A table of volume per atom and density for crystals of two elements

We calculated the volume per atom and density of 12 crystals of two elements with rPW86PBE, using ABACUS. The results are shown in the table below. We should keep in mind that the mean atomic mass is not a calculated result. It is simply read off from the formula.

```
crystal	mean atomic mass (u)	volume per atom (Å³)	density (g/cm³)
PbTe (rock salt)	167.40	37.5	7.42
CdTe (zinc blende)	120.00	37.9	5.25
CsBr (CsCl type)	106.41	42.6	4.15
SnSe2 (CdI2 type)	92.22	29.2	5.24
Ag2S (antifluorite)	82.60	21.3	6.43
InP (zinc blende)	72.90	27.4	4.43
ZnSe (zinc blende)	72.18	24.4	4.91
ZnS (zinc blende)	48.72	20.8	3.90
KCl (rock salt)	37.27	31.2	1.99
NaCl (rock salt)	29.22	23.4	2.07
CaF2 (fluorite)	26.02	14.0	3.08
SiC (zinc blende)	20.05	10.8	3.09
```

Of all the crystals in the table, CsBr has the largest volume per atom, at 42.6 Å³, and SiC has the smallest volume per atom, at 10.8 Å³. In this table, a larger volume per atom mostly comes with a higher mean atomic mass. We should read this as a tendency, since not every pair of crystals follows it. One exception is given by KCl and Ag2S, with values of volume per atom of 31.2 Å³ and 21.3 Å³ and values of mean atomic mass of 37.27 u and 82.60 u. Here the crystal with the larger volume per atom, KCl, has the lower mean atomic mass.